## Table of minimum direct gap, electron affinity and ionisation energy for single layers

Calculations with rVV10 in the unnamed plane-wave code provided the minimum direct gap, electron affinity and ionisation energy of the 10 single layers listed here.

| crystal | minimum direct gap (eV) | electron affinity (eV) | ionisation energy (eV) |
|---|---|---|---|
| SiS2 | 1.924 | 5.26 | 6.62 |
| Pt2Sn3S10 | 1.525 | 5.00 | 6.53 |
| ScSiSe3 | 1.401 | 5.00 | 6.24 |
| ScInTe3 | 0.622 | 4.85 | 5.27 |
| Bi2Se3 | 1.147 | 4.68 | 5.77 |
| W2MoS6 | 1.692 | 4.25 | 5.94 |
| GeS | 1.837 | 3.37 | 5.12 |
| CoAuH4O4 | 0.747 | 3.13 | 3.57 |
| MgI2 | 3.812 | 3.00 | 6.49 |
| MgCl2 | 5.858 | 2.49 | 8.35 |

In this set, ScInTe3 has the smallest minimum direct gap, 0.622 eV, and MgCl2 the largest, 5.858 eV. The minimum direct gap and the ionisation energy tend to rise together: a larger minimum direct gap usually comes with a higher ionisation energy. GeS does not follow this tendency: its minimum direct gap is larger than that of ScSiSe3 (1.837 eV compared with 1.401 eV), yet its ionisation energy is lower (5.12 eV compared with 6.24 eV).